Using PBEsol in SIESTA, we obtained the work function, maximum atomic spin moment and surface energy of 8 films that contain tellurium. The table shows them.

| crystal | crystal structure | film | work function (eV) | max. spin moment of an atom (μB) | surface energy (J/m²) |
|---|---|---|---|---|---|
| MnFeTe2(11-20) | P-3m1 | 6.1 Å | 4.31 | 3.6 | 0.97 |
| MnTe(11-20) | NiAs type | 6.2 Å | 4.32 | 4.0 | 0.77 |
| Cr2SbTe(11-20) | P-6m2 | 4.0 Å | 4.46 | 3.4 | 0.72 |
| MnNiTe2(10-10) | P-3m1 | 3.5 Å | 4.44 | 4.1 | 0.68 |
| Mn3CrTe4(10-10) | P-3m1 | 7.1 Å | 4.49 | 3.8 | 0.65 |
| FeTe(11-20) | NiAs type | 4.0 Å | 4.80 | 2.9 | 0.60 |
| CrTe(11-20) | NiAs type | 4.0 Å | 4.08 | 3.5 | 0.53 |
| Mn2TeSe(11-20) | R3m | 6.3 Å | 4.94 | 4.5 | 0.48 |

The maximum atomic spin moment is largest for Mn2TeSe(11-20), at 4.5 μB, and smallest for FeTe(11-20), at 2.9 μB. In this table, maximum atomic spin moment and work function show no clear relation. On average, the maximum atomic spin moment is 4.0 μB for the 5 crystals that contain manganese. For the rest, it is 3.3 μB.